This table covers 10 crystals that contain rubidium. Listed are volume per atom and maximum atomic spin moment, calculated at the PBE level with VASP.

| crystal | structure | volume per atom (Å³) | max. spin moment of an atom (μB) |
|---|---|---|---|
| RbK5NiBi5 | Pmmn | 42.15 | 0.0 |
| Cs2RbNi2Au5 | Amm2 | 27.10 | 0.3 |
| Rb2CoBi2 | Cmcm | 37.80 | 1.2 |
| Rb4MoSe3S | R3m | 37.45 | 1.4 |
| Rb7CrAs4 | Pmn2_1 | 37.50 | 1.5 |
| RbNiF3 | P6_3/mmc | 16.74 | 1.6 |
| RbMnSn4 | Pnma | 32.74 | 3.1 |
| RbCaMn4Sb4 | P4/mmm | 26.21 | 3.5 |
| Rb2Mn3GeAs4 | C222 | 24.80 | 3.6 |
| Rb5MnSi2 | P6_3/mmc | 43.58 | 3.8 |

In this table, maximum atomic spin moment and volume per atom show no clear relation. Volume per atom is largest for Rb5MnSi2 (43.58 Å³) and smallest for RbNiF3 (16.74 Å³).